The minimum direct gap, electron affinity and ionisation energy of films that contain oxygen from calculation

The table lists the minimum direct gap, electron affinity and ionisation energy of 8 films that contain oxygen, calculated with WC in Quantum ESPRESSO. All calculations used structures previously relaxed with r2SCAN.

| crystal | crystal structure | film | minimum direct gap (eV) | electron affinity (eV) | ionisation energy (eV) |
|---|---|---|---|---|---|
| HfSiO4(100) | P-42_1m | 6.7 Å | 3.56 | 4.2 | 7.77 |
| KAlMo2O8(10-10) | P-3m1 | 9.7 Å | 0.67 | 5.9 | 6.42 |
| SrZrO3(100) | Pnma | 8.7 Å | 3.53 | 2.3 | 5.83 |
| HfGeO4(10-10) | P6_3mc | 5.2 Å | 1.20 | 4.5 | 5.66 |
| Ta2O5(010) | Cmmm | 13.0 Å | 2.01 | 4.7 | 5.63 |
| MgO(001) | rock salt | 10.5 Å | 3.72 | 1.5 | 5.22 |
| Bi2SeO2(101) | I4/mmm | 11.1 Å | 1.48 | 3.3 | 4.62 |
| K2HBrO(100) | P2_1/m | 12.6 Å | 3.42 | 1.1 | 4.48 |

The minimum direct gap ranged from 0.67 eV for KAlMo2O8(10-10) to 3.72 eV for MgO(001). The electron affinity tended to fall as the minimum direct gap rose. The tendency did not hold for HfSiO4(100) compared with K2HBrO(100): with a larger minimum direct gap (3.56 eV against 3.42 eV), HfSiO4(100) had a larger electron affinity, 4.2 eV against 1.1 eV.